Calculated maximum atomic spin moment and mean nearest-neighbour distance of crystals of four elements

For 7 crystals of four elements, the maximum atomic spin moment and mean nearest-neighbour distance listed here come from calculations with vdW-DF-C09, carried out in SIESTA. One column stands apart: the mean atomic mass is read off the formula, not obtained from the calculations.

| crystal | max. spin moment of an atom (μB) | mean nearest-neighbour distance (Å) | mean atomic mass (u) |
|---|---|---|---|
| FeMoPbP (Pm) | 1.043 | 2.414 | 97 |
| TiFeBi2O6 (R-3) | 3.561 | 2.063 | 62 |
| La3TiAl2O9 (P4/mmm) | 0.441 | 2.058 | 44 |
| TiNbPb2O6 (P4/mmm) | 0.001 | 2.138 | 65 |
| NbV2RuO8 (C2/m) | 0.358 | 1.918 | 35 |
| LaCoNiGe2 (P4/nmm) | 0.471 | 2.531 | 80 |
| NiGeP2Se6 (C2) | 1.112 | 2.338 | 67 |

At one end of the range stands LaCoNiGe2, whose mean nearest-neighbour distance of 2.531 Å is the largest here. At the other end is NbV2RuO8, with 1.918 Å. In most cases, the crystals with the larger mean nearest-neighbour distance are also the ones with the higher mean atomic mass. The trend does not always hold. LaCoNiGe2 has a larger mean nearest-neighbour distance than FeMoPbP (2.531 Å against 2.414 Å), yet its mean atomic mass is lower: 80 u compared with 97 u.